**The mean nearest-neighbour distance and surface energy of films with (001) faces**

Calculations with MACE-MPA-0 in MACE give the mean nearest-neighbour distance and surface energy of the 9 films with (001) faces listed in the table below.

| crystal | crystal structure | film | mean nearest-neighbour distance (Å) | surface energy (J/m²) |
|---|---|---|---|---|
| CrO2(001) | P4_2/mnm | 4.4 Å | 1.7207 | 1.82 |
| ScTaO4(001) | C2/m | 13.0 Å | 1.9491 | 0.63 |
| HfTiO4(001) | P2/c | 10.2 Å | 1.9628 | 1.06 |
| MnS2(001) | Pa-3 | 10.9 Å | 2.2509 | 0.77 |
| NiSi(001) | P2_13 | 8.9 Å | 2.3280 | 1.24 |
| Al3Fe2(001) | I4/mmm | 14.2 Å | 2.4342 | 1.14 |
| Ir(001) | fcc | 7.7 Å | 2.6432 | 2.83 |
| Al2Ga(001) | C2/c | 9.2 Å | 2.8376 | 0.62 |
| Au(001) | fcc | 8.3 Å | 2.9334 | 0.88 |

- In this set of crystals, knowing the surface energy tells us little about the mean nearest-neighbour distance. The two show no clear connection.
- Of all the crystals in the table, Au(001) has the largest mean nearest-neighbour distance, 2.9334 Å, and CrO2(001) the smallest, 1.7207 Å.
- Compare ScTaO4(001) and Al2Ga(001), whose surface energy values, 0.63 J/m² and 0.62 J/m², nearly coincide. The mean nearest-neighbour distance is 1.9491 Å for ScTaO4(001) and 2.8376 Å for Al2Ga(001), a clear difference.